Here the formation energy and lattice parameter a of 6 crystals of space group Fm-3m are shown. Each value was calculated in GPAW 26.7.0, with PBEsol+D3 as the method.

```
crystal,formation energy (eV/atom),a (Å)
Cs2CdPbI6,-1.309,12.0361
Cs2CdPbBr6,-1.551,11.2576
Cs2CdPbCl6,-1.674,10.7436
Ca6GeSnO2,-1.704,9.3944
Cs2CdPbF6,-2.521,9.2170
Cs2CdPbH6,-0.042,8.6933
```

The formation energy does not follow the lattice parameter a in any clear way for the crystals listed here. The lattice parameter a ranges from 8.6933 Å for Cs2CdPbH6 to 12.0361 Å for Cs2CdPbI6.